Table of transverse speed of sound, longitudinal speed of sound and band gap for crystals of space group P-4m2

The table lists the transverse speed of sound, longitudinal speed of sound and band gap of 15 crystals of space group P-4m2, as calculated with vdW-DF-cx in SIESTA.

| crystal | transverse speed of sound (km/s) | longitudinal speed of sound (km/s) | band gap (eV) |
|---|---|---|---|
| SiSnC2 | 4.694 | 7.71 | 1.08 |
| Si3Ge | 4.310 | 7.19 | 0.35 |
| Si3Sn | 3.542 | 6.07 | 0.19 |
| Al3CuP2Se2 | 3.075 | 5.85 | 0.95 |
| Al2SbAs | 2.876 | 5.11 | 0.76 |
| Al3CuP2Te2 | 2.778 | 5.24 | 0.63 |
| HfSnC2 | 2.392 | 4.91 | 0.45 |
| HfSiC2 | 2.371 | 5.61 | 0.00 |
| In2AsP | 2.298 | 4.32 | 0.00 |
| In2SbP | 2.114 | 3.96 | 0.00 |
| AgGaS2 | 1.917 | 4.45 | 0.67 |
| AlTlSb2 | 1.834 | 3.41 | 0.00 |
| GaAgTe2 | 1.709 | 3.71 | 0.00 |
| GaTlSb2 | 1.647 | 3.11 | 0.00 |
| GeSnPb2 | 1.448 | 2.84 | 0.00 |

In general, the transverse speed of sound is higher where the band gap is larger. One exception is given by AgGaS2 and Si3Sn, with values of band gap of 0.67 eV and 0.19 eV and values of transverse speed of sound of 1.917 km/s and 3.542 km/s. Here the crystal with the larger band gap, AgGaS2, has the lower transverse speed of sound.